## Project table of crystals with the rock-salt structure that contain nitrogen with mean nearest-neighbour distance, density and minimum direct gap

We ran LAK calculations in VASP on 6 crystals with the rock-salt structure that contain nitrogen and collected their mean nearest-neighbour distance, density and minimum direct gap in the table below. No calculation is needed for the mean atomic mass: it follows from the chemical formula.

| crystal | mean nearest-neighbour distance (Å) | mean atomic mass (u) | density (g/cm³) | minimum direct gap (eV) |
|---|---|---|---|---|
| LaN | 2.68 | 76.46 | 6.63 | 0.5 |
| YN | 2.47 | 51.46 | 5.68 | 1.2 |
| LuN | 2.38 | 94.49 | 11.62 | 1.5 |
| ScN | 2.27 | 29.48 | 4.21 | 1.5 |
| GaN | 2.13 | 41.87 | 7.24 | 3.4 |
| AlN | 2.02 | 20.49 | 4.13 | 7.0 |

There is a rough trend in the table: a larger minimum direct gap mostly comes with a smaller mean nearest-neighbour distance. No crystal in the table has a minimum direct gap above that of AlN (7.0 eV) or below that of LaN (0.5 eV).